Formation energy, volume per atom and band gap calculated for crystals that contain sodium

The table below lists the formation energy, volume per atom and band gap of 10 crystals that contain sodium. All values were calculated with PBEsol in GPAW 26.7.0.

```
crystal      structure  formation energy (eV/atom)  volume per atom (Å³)  band gap (eV)
NaPN2            I-42d                      -0.723                 10.86          4.603
Na8TiSiO8           P1                      -2.108                 13.46          3.236
NaS          CsCl type                      -0.500                 18.72          0.000
K2NaN9            C2/m                      -0.191                 17.80          4.313
Na3AsS4          I-43m                      -0.780                 21.31          1.359
NaInSe2           R-3m                      -0.805                 23.70          1.022
NaCaAs          P4/nmm                      -0.736                 29.58          1.031
Na2AlNiF7         Imma                      -2.755                 11.82          1.442
K2Na3CuSb2         R3m                      -0.351                 29.04          0.695
Na2ZnSnSe3S         Cm                      -0.721                 24.77          0.242
```

The band gap and the volume per atom mostly move in opposite directions. A crystal with a larger band gap usually has a smaller volume per atom. Compare NaCaAs and NaS: the band gap is larger for NaCaAs (1.031 eV as opposed to 0.000 eV), yet the volume per atom of NaCaAs is larger, at 29.58 Å³ against 18.72 Å³.

The 3 crystals that contain sulfur have a mean band gap of 0.534 eV. For the others, the mean is 2.335 eV. Of the crystals in the table, NaPN2 has the largest band gap, at 4.603 eV, and NaS has the smallest, at 0.000 eV.